**Computed values of effective electron mass, band gap and effective hole mass in crystals of space group Imm2**

The workflow computed effective electron mass, band gap and effective hole mass for 7 crystals of space group Imm2. It used PBEsol as the method and Quantum ESPRESSO 7.5 as the program. The results are collected in the following table. Before these calculations, the structures had been relaxed with PBE. Mean atomic masses are taken from the chemical formulas. They are not outputs of the calculations.

\begin{tabular}{lrrrr}
\hline
crystal & mean atomic mass (u) & electron mass (mₑ) & band gap (eV) & hole mass (mₑ) \\
\hline
BaZrAl2O6 & 37.9 & 1.502 & 3.26 & 1.167 \\
BaHfAl2O6 & 46.6 & 1.260 & 3.89 & 1.103 \\
Zn2BeTeS2 & 55.2 & 0.194 & 1.19 & 0.453 \\
CaZn2TeS2 & 60.4 & 0.188 & 0.52 & 0.836 \\
MgZn2TeS2 & 57.8 & 0.152 & 0.94 & 0.581 \\
Zn2CdTeS2 & 72.5 & 0.089 & 0.39 & 0.512 \\
AlGa2As3 & 65.2 & 0.039 & 0.60 & 0.098 \\
\hline
\end{tabular}

Sorting by mean atomic mass gives a rough picture of the band gap. Crystals with a higher mean atomic mass mostly have a smaller band gap. The tendency does not hold for every pair. For BaHfAl2O6, the mean atomic mass is higher than for BaZrAl2O6 (46.6 u and 37.9 u), but the band gap is larger (3.89 eV and 3.26 eV). The band gap ranges from 0.39 eV for Zn2CdTeS2 to 3.89 eV for BaHfAl2O6.

Measured band gaps are usually larger than those calculated with PBEsol.